Results of a calculation of degree of spin polarisation near the Fermi level, maximum atomic spin moment and density of states near the Fermi level for crystals of three elements

We calculated the degree of spin polarisation near the Fermi level, maximum atomic spin moment and density of states near the Fermi level of 7 crystals of three elements with RPBE as implemented in GPAW 26.7.0, and the table that follows reports the values obtained. All calculations start from crystal structures that had been relaxed beforehand with rev-vdW-DF2. No calculation was needed for the mean atomic mass, which is obtained directly from the chemical formula.

```
crystal  structure  degree of spin polarisation (%)  max. spin moment of an atom (μB)  mean atomic mass (u)  DOS within 0.2 eV of the Fermi level (states/eV per atom)
MnPSe3         R-3                               45                             4.012                  64.6                                                        0.4
ReSnS4        P3m1                               77                             0.748                  72.2                                                        0.4
VPtS4         P2/m                               79                             1.135                  62.4                                                        0.4
CrPtS4        P2/m                               39                             2.421                  62.6                                                        0.4
MnPTe3        C2/m                               12                             3.539                  93.7                                                        0.6
CrPI         P-6m2                               59                             3.396                  70.0                                                        0.7
MoPI         P-6m2                               58                             1.508                  84.6                                                        0.7
```

At the upper end of the maximum atomic spin moment values stands MnPSe3 with 4.012 μB, and at the lower end stands ReSnS4 with 0.748 μB. The maximum atomic spin moment and the degree of spin polarisation near the Fermi level broadly move in opposite directions, so that crystals whose maximum atomic spin moment is larger usually have a lower degree of spin polarisation near the Fermi level. Not all crystals follow the trend, as MnPSe3 and CrPtS4 show. The maximum atomic spin moment is larger for MnPSe3 (4.012 μB versus 2.421 μB), but the degree of spin polarisation near the Fermi level of MnPSe3, 45 %, is higher than that of CrPtS4, 39 %. The 3 crystals that contain sulfur have a mean maximum atomic spin moment of 1.435 μB, while the remaining crystals average 3.114 μB.